Here you find 16 cobalt-doped crystals, each with its substitution energy, change in volume per atom and distance to the site's neighbours. These numbers come from SevenNet-l3i5 calculations run in SevenNet 0.13.0.

| crystal | crystal structure | defect | substitution energy (eV) | change in volume (%) | mean distance to neighbours (Å) |
|---|---|---|---|---|---|
| SiN2 | Pa-3 | Co-doped, cell of 48 atoms | 3.3 | 0.44 | 1.994 |
| Al2Fe6C | P4/mmm | Co-doped, cell of 36 atoms | -0.2 | 0.23 | 1.882 |
| ScAlGa2N4 | P-42m | Co-doped, cell of 32 atoms | 4.3 | 0.13 | 1.989 |
| HfNi2 | cubic Laves | Co-doped, cell of 24 atoms | 0.1 | -0.06 | 2.435 |
| FeNi3B4 | Pm | Co-doped, cell of 32 atoms | 0.0 | -0.24 | 2.133 |
| Al5Ni2 | P6_3/mmc | Co-doped, cell of 28 atoms | -0.2 | -0.34 | 2.433 |
| Al4CuPt | P4/mmm | Co-doped, cell of 24 atoms | -0.7 | -0.70 | 2.413 |
| Fe3NiPdPt | Amm2 | Co-doped, cell of 36 atoms | 0.6 | -0.72 | 2.642 |
| VIr3 | Cu3Au type | Co-doped, cell of 32 atoms | 0.3 | -0.75 | 2.676 |
| ZrCuSiP | P4/nmm | Co-doped, cell of 32 atoms | -0.6 | -0.75 | 2.441 |
| PtIr7 | Cmmm | Co-doped, cell of 32 atoms | -0.6 | -0.90 | 2.708 |
| ThOs2Si2 | I4/mmm | Co-doped, cell of 25 atoms | -0.1 | -1.06 | 2.349 |
| LaAl2Ru2B | P4/mmm | Co-doped, cell of 24 atoms | 0.4 | -1.22 | 2.039 |
| Si3Sn2C | P3m1 | Co-doped, cell of 24 atoms | 0.8 | -1.60 | 2.370 |
| LiGa2Pd | Heusler | Co-doped, cell of 32 atoms | 0.9 | -1.81 | 2.534 |
| Bi | R-3m | Co-doped, cell of 32 atoms | 1.5 | -2.94 | 2.769 |

Of all crystals here, Co-doped Al4CuPt comes out with the lowest substitution energy, -0.7 eV. At the other end is Co-doped ScAlGa2N4, with 4.3 eV. For these crystals, the distance to the site's neighbours and the substitution energy appear to be unrelated.